### Ionisation energy, surface energy and minimum direct gap of films that contain tellurium: calculated values

For 9 films that contain tellurium I computed the ionisation energy, surface energy and minimum direct gap with PBE in VASP. The table gives the results.

| crystal | crystal structure | film | ionisation energy (eV) | surface energy (J/m²) | minimum direct gap (eV) |
|---|---|---|---|---|---|
| Sn3Te2(010) | P2_1/m | 4.0 Å | 4.62 | 0.1 | 0.289 |
| RbCuTe(100) | P4/nmm | 7.1 Å | 3.01 | 0.1 | 0.907 |
| Cd2SnTe3(100) | I4/mmm | 4.4 Å | 5.05 | 0.1 | 1.010 |
| Pb3Te2Se(11-20) | P-3m1 | 9.1 Å | 4.80 | 0.2 | 1.032 |
| Zn2BeHg2Te5(11-20) | R3m | 8.8 Å | 5.16 | 0.1 | 1.136 |
| MgCd4TeS4(100) | I-4m2 | 4.3 Å | 5.27 | 0.3 | 1.587 |
| Zn3Te2S(010) | Cm | 6.3 Å | 5.26 | 0.3 | 1.607 |
| Zn5TeSe2S2(11-20) | R3m | 6.1 Å | 5.71 | 0.3 | 2.077 |
| Zn4CdTeS4(11-20) | R3m | 4.0 Å | 5.94 | 0.2 | 2.556 |

At the top of the range in minimum direct gap is Zn4CdTeS4(11-20) with 2.556 eV, at the bottom Sn3Te2(010) with 0.289 eV. Crystals with a larger minimum direct gap mostly have a higher ionisation energy as well. This does not hold for RbCuTe(100) and Sn3Te2(010). With 0.907 eV against 0.289 eV, RbCuTe(100) has the larger minimum direct gap, yet its ionisation energy is lower: 3.01 eV against 4.62 eV. The mean minimum direct gap is 1.957 eV for the 4 crystals that contain sulfur and 0.875 eV for the remaining ones.